# Densities of states near the Fermi level across a set of crystals of space group R3m

For 9 crystals of space group R3m, the table gives the densities of states near the Fermi level obtained from r2SCAN+rVV10 calculations in VASP. Relaxation of the crystal structures had been done beforehand with r2SCAN. Unlike the other columns, the mean atomic mass comes from the formula rather than from the calculations.

```
crystal,mean atomic mass (u),DOS within 0.2 eV of the Fermi level (states/eV per atom)
LaY,114,1.44
Ge5Sn2Pb,101,0.14
HfTa2WC4,97,0.29
AlCu2Ir,87,0.43
HfTa2MoC4,86,0.31
SrZrPI,84,0.39
ZnCuSe2,72,0.48
TiNbPb2O6,65,0.26
ScNbCS,45,0.28
```

Between the density of states near the Fermi level and the mean atomic mass, no clear relation can be seen in these results. The highest density of states near the Fermi level in the table belongs to LaY (1.44 states/eV per atom), the lowest to Ge5Sn2Pb (0.14 states/eV per atom).